We compute the outward shift of the neighbours, defect formation energy and maximum shift of a host atom of 14 molybdenum vacancies with rev-vdW-DF2, using VASP 6.6.1, and collect the results in the table below.

```
crystal      crystal structure                                                                defect  mean outward shift of neighbours (Å)  defect formation energy (eV)  max. shift of a host atom (Å)
MoTe2                 P6_3/mmc  Mo vacancy, +2% biaxial strain in the (0001) plane, cell of 23 atoms                                 -0.04                         2.257                            0.1
WMoTe4                    Pmma                                          Mo vacancy, cell of 23 atoms                                 -0.08                         3.040                            0.2
Mo4Te3Se2S3                 Cm             Mo vacancy (next to 1 S, 2 Se and 3 Te), cell of 23 atoms                                 -0.03                         3.537                            0.6
MoS2                  P6_3/mmc                                          Mo vacancy, cell of 23 atoms                                 -0.01                         3.613                            0.0
WMo3Te6Se2                P3m1                            Mo vacancy (site 2 of 3), cell of 35 atoms                                  0.00                         3.722                            0.2
WMoTe2SeS                 P3m1                  Mo vacancy (next to 3 Se and 3 Te), cell of 35 atoms                                 -0.04                         3.852                            0.2
WMoTe2S2                  P3m1                                          Mo vacancy, cell of 23 atoms                                 -0.05                         3.857                            0.2
HfMoTeSe3                 P3m1                                          Mo vacancy, cell of 23 atoms                                  0.04                         4.756                            0.1
WMoTe2Se2                P-6m2                                          Mo vacancy, cell of 23 atoms                                  0.02                         4.950                            0.0
WMo3Se8                  P-6m2                            Mo vacancy (site 1 of 2), cell of 35 atoms                                 -0.01                         5.219                            0.0
NbMo3Se8                 P-6m2                            Mo vacancy (site 1 of 2), cell of 35 atoms                                  0.01                         5.255                            0.1
VReMo2S8                  Pmm2                            Mo vacancy (site 2 of 2), cell of 23 atoms                                  0.02                         5.514                            0.1
TaMoS4                   P-6m2                                          Mo vacancy, cell of 23 atoms                                  0.04                         6.627                            0.1
W2Mo2SeS7                 P3m1                            Mo vacancy (site 1 of 2), cell of 35 atoms                                  0.04                         6.658                            0.1
```

- A higher defect formation energy mostly goes with a larger outward shift of the neighbours in this set.
- Compared with the Mo vacancy in Mo4Te3Se2S3, the Mo vacancy in WMoTe2S2 has a higher defect formation energy (3.857 eV against 3.537 eV), yet a smaller outward shift of the neighbours (-0.05 Å against -0.03 Å), contrary to the trend.
- The Mo vacancy in NbMo3Se8 and the Mo vacancy in HfMoTeSe3 form another exception. The Mo vacancy in NbMo3Se8 has the higher defect formation energy (5.255 eV versus 4.756 eV), yet its outward shift of the neighbours is smaller (0.01 Å versus 0.04 Å).
- Averaged over the 8 crystals that contain tellurium, the outward shift of the neighbours is -0.02 Å. The other crystals give a mean of 0.01 Å.